The table lists the bulk modulus, longitudinal speed of sound and Young's modulus of 14 crystals of two elements, as calculated with PET-OMat-S in UPET. No calculation is involved in the mean atomic mass, which is fixed by the formula.

```
crystal,structure,bulk modulus (GPa),longitudinal speed of sound (km/s),Young's modulus (GPa),mean atomic mass (u)
LaMg,CsCl type,32,3.473,38.63,81.6
Ag3Pt,Cu3Au type,122,3.659,97.97,129.7
Pt3Sn,Cu3Au type,195,3.915,150.72,176.0
CoPt3,Cu3Au type,215,4.200,214.75,161.0
Ge15Pb,P3m1,50,4.216,82.94,81.0
NiPd3,Cu3Au type,158,4.581,145.81,94.5
In2S3,R-3c,70,4.583,59.50,65.2
ScSe,rock salt,81,4.926,79.83,62.0
SrSi2,P4_332,59,5.396,76.83,47.9
FeMo3,R-3m,184,5.407,197.17,85.9
CrCo2,I4/mmm,169,6.007,272.46,56.6
HfC,rock salt,233,6.016,406.98,95.3
TaB2,P6/mmm,292,6.781,489.33,67.5
Fe4B3,C2/c,233,7.712,353.77,36.5
```

Where the Young's modulus is higher, the bulk modulus is usually higher too. One exception is given by Ge15Pb and In2S3, with values of Young's modulus of 82.94 GPa and 59.50 GPa and values of bulk modulus of 50 GPa and 70 GPa. Here the crystal with the higher Young's modulus, Ge15Pb, has the lower bulk modulus.

A further exception is given by CrCo2 and Pt3Sn: the Young's modulus of CrCo2 is higher (272.46 GPa against 150.72 GPa), yet its bulk modulus is lower (169 GPa against 195 GPa). The bulk modulus ranges from 32 GPa for LaMg to 292 GPa for TaB2.